Listed below are 6 crystals that contain hafnium with their minimum optical phonon frequency, effective hole mass, effective electron mass and mean nearest-neighbour distance, each worked out in the unnamed code with PBEsol.

| crystal | structure | min. optical phonon at Γ (cm⁻¹) | hole mass (mₑ) | electron mass (mₑ) | mean nearest-neighbour distance (Å) |
|---|---|---|---|---|---|
| HfS2 | Pca2_1 | 68.1 | 0.3 | 0.809 | 2.50 |
| Hf3SnPb2O9 | P-3m1 | −144.2 | 0.5 | 0.270 | 2.19 |
| BaHf2SnO6 | P4/mmm | −148.6 | 0.5 | 0.632 | 2.24 |
| HfNiSi | half-Heusler | 246.2 | 0.7 | 0.614 | 2.48 |
| SrSc2HfO6 | R32 | −214.9 | 0.8 | 0.509 | 2.04 |
| Hf3N2O3 | Cmcm | 86.9 | 0.9 | 0.873 | 2.08 |

Looking down the mean nearest-neighbour distance column, the largest value belongs to HfS2 (2.50 Å) and the smallest to SrSc2HfO6 (2.04 Å). A larger effective hole mass mostly goes with a smaller mean nearest-neighbour distance in this table, although the trend is not strict. HfNiSi goes against this: its effective hole mass is larger than that of Hf3SnPb2O9 (0.7 mₑ against 0.5 mₑ), yet its mean nearest-neighbour distance is larger (2.48 Å against 2.19 Å). A quick reminder about the phonon frequencies listed here: a negative entry marks an imaginary frequency, and that tells us the structure is not stable in this form.